# The band gap, surface energy and ionisation energy of films that contain iodine

Calculations with PBE in CP2K yield the band gap, surface energy and ionisation energy for 11 films that contain iodine. These values make up the table.

```
crystal	crystal structure	film	band gap (eV)	surface energy (J/m²)	ionisation energy (eV)
Cs2SnI6(111)	Fm-3m	20.9 Å	0.31	0.05	5.70
CsI(110)	CsCl type	13.2 Å	3.36	0.11	4.92
MnCdPI(11-20)	P3m1	3.9 Å	0.57	0.11	4.67
Cs2PdI2F4(100)	C2/m	17.7 Å	1.03	0.13	5.68
NaCaLaI6(11-20)	P312	7.9 Å	2.89	0.14	6.36
Li2HIO(001)	Pnma	9.9 Å	3.77	0.20	5.74
LaI3(0001)	P6_3/m	9.2 Å	2.48	0.23	5.91
Zn2As3I(001)	C2/c	3.9 Å	1.08	0.27	4.97
SrI2(001)	Pnma	17.0 Å	2.86	0.35	5.90
MgHf2IN3(110)	P4/mmm	6.7 Å	0.33	0.65	4.60
Y3C2I(11-20)	P-3m1	7.5 Å	0.53	1.13	2.83
```

The surface energy does not follow the ionisation energy in any evident way. Of all crystals in the table, Y3C2I(11-20) has the highest surface energy, at 1.13 J/m². The lowest surface energy belongs to Cs2SnI6(111), at 0.05 J/m². With an ionisation energy of 4.67 eV, MnCdPI(11-20) is close to MgHf2IN3(110) at 4.60 eV. Its surface energy of 0.11 J/m², however, lies well apart from the 0.65 J/m² of MgHf2IN3(110). Averaged over the 3 crystals that contain caesium, the surface energy is 0.10 J/m². For the remaining crystals the mean is 0.39 J/m².